Listed below are 10 crystals of space group Pm-3m with their longitudinal speed of sound and bulk modulus, as calculated with PET-OMAD-S in UPET. The column of mean atomic masses was obtained from the formulas, not from the calculations.

```
crystal,longitudinal speed of sound (km/s),mean atomic mass (u),bulk modulus (GPa)
As,4.72,74.92,82
Sc3InN4,8.31,38.21,198
Ba3SrCl8,3.62,65.27,33
La3YS4,4.53,79.23,75
Ba4Te3Se,3.24,126.39,32
Sc3AlN4,10.10,27.23,214
Sc4Se3N,6.01,53.84,103
Sc3GaN4,8.91,32.58,195
CsK3I4,2.35,94.73,12
Sc4SbAs3,5.17,65.79,80
```

No crystal in the table exceeded Sc3AlN4 in bulk modulus, which came to 214 GPa, and none fell below CsK3I4, at 12 GPa. The table showed a tendency for crystals of higher bulk modulus to have a higher longitudinal speed of sound. An exception was As: its bulk modulus of 82 GPa was higher than the 80 GPa of Sc4SbAs3, yet its longitudinal speed of sound, 4.72 km/s, was lower than that of Sc4SbAs3, 5.17 km/s. The 4 crystals that contain nitrogen had a mean bulk modulus of 178 GPa, the others a mean of 52 GPa.